### Minimum optical phonon frequency, Young's modulus and elastic constant C13 of crystals that contain oxygen from calculation

In what follows, 8 crystals that contain oxygen are compared by their minimum optical phonon frequency, Young's modulus and elastic constant C13, all calculated with r2SCAN in the unnamed code.

<table>
<tr><th>crystal</th><th>min. optical phonon at Γ (cm⁻¹)</th><th>Young's modulus (GPa)</th><th>C13 (GPa)</th></tr>
<tr><td>CO2 (P4_12_12)</td><td>164.96</td><td>332.8</td><td>70.0</td></tr>
<tr><td>IrO2 (rutile)</td><td>179.55</td><td>288.8</td><td>211.6</td></tr>
<tr><td>KLaSn2O6 (P4/mmm)</td><td>58.47</td><td>240.7</td><td>101.1</td></tr>
<tr><td>ScAl3O6 (R3)</td><td>246.19</td><td>322.7</td><td>116.5</td></tr>
<tr><td>SrCeO3 (P3m1)</td><td>113.36</td><td>90.6</td><td>71.2</td></tr>
<tr><td>LaSc2AlO6 (R3)</td><td>80.12</td><td>189.4</td><td>103.7</td></tr>
<tr><td>Ca4BiPO (I4mm)</td><td>82.35</td><td>92.7</td><td>24.9</td></tr>
<tr><td>K3NaSe2O8 (P-3m1)</td><td>36.87</td><td>51.9</td><td>13.4</td></tr>
</table>

- At the top of the range in minimum optical phonon frequency stands ScAl3O6 with 246.19 cm⁻¹, while K3NaSe2O8, with 36.87 cm⁻¹, sits at the bottom.
- A higher Young's modulus is, for the most part, accompanied by a higher minimum optical phonon frequency.
- An exception appears with KLaSn2O6 and SrCeO3. Although KLaSn2O6 has the higher Young's modulus (240.7 GPa against 90.6 GPa), its minimum optical phonon frequency of 58.47 cm⁻¹ is lower than the 113.36 cm⁻¹ of SrCeO3.